### Table of minimum optical phonon frequency and density for crystals that contain mercury

For 11 crystals that contain mercury, the minimum optical phonon frequency and density were calculated with SevenNet-l3i5, using SevenNet 0.13.0, and are given below.

```
crystal     structure  min. optical phonon at Γ (cm⁻¹)  density (g/cm³)
CaHgF4           Cmmm                            25.43             5.11
CdHgTeSe         Pmm2                            22.68             6.44
GaHgSbSe          R3m                            29.98             6.45
Hg3TeSe2         Imm2                            21.12             7.47
HgPbS2           R-3m                            16.25             8.06
AlGaHg2O4       P-3m1                           −25.30             8.91
Hg3Te2S         P-3m1                           −91.17             9.30
MgHg3O4          Cmmm                          −200.38            10.26
Cd3HgPd3Sn         Pm                            39.04            10.62
Ni6HgSn          R-3m                            54.08            10.71
HgPt6Sn          R-3m                            38.32            18.19
```

The density ranged from 5.11 g/cm³ for CaHgF4 to 18.19 g/cm³ for HgPt6Sn. No clear relation between the density and the minimum optical phonon frequency was seen in this table.

The phonon frequencies below included negative values. By convention these represented imaginary frequencies, and they marked the structure as not stable in this form.